This brief records the electron affinity, minimum direct gap and ionisation energy calculated for 6 films that contain magnesium. All values came from SCAN calculations run in VASP 6.6.1. Before these calculations, the structures were relaxed with r2SCAN.

| crystal | crystal structure | film | electron affinity (eV) | minimum direct gap (eV) | ionisation energy (eV) |
|---|---|---|---|---|---|
| MgGeO2(001) | Pnma | 5.0 Å | 2.932 | 3.81 | 6.2 |
| MgTe(10-10) | wurtzite | 4.0 Å | 2.617 | 3.46 | 6.1 |
| MgSe(001) | rock salt | 5.4 Å | 2.789 | 3.24 | 5.8 |
| MgZn2Te3(11-20) | P3m1 | 8.7 Å | 3.251 | 2.38 | 5.6 |
| MgCd2S3(010) | Imm2 | 18.4 Å | 4.232 | 2.33 | 6.6 |
| MgCdTe2(11-20) | R3m | 11.4 Å | 3.638 | 2.11 | 5.8 |

Across the table, the minimum direct gap ranged from 2.11 eV for MgCdTe2(11-20) to 3.81 eV for MgGeO2(001). In general, the electron affinity was smaller where the minimum direct gap was larger. MgGeO2(001) (minimum direct gap 3.81 eV, electron affinity 2.932 eV) and MgTe(10-10) (minimum direct gap 3.46 eV, electron affinity 2.617 eV) did not fit: the crystal with the larger minimum direct gap had the larger electron affinity.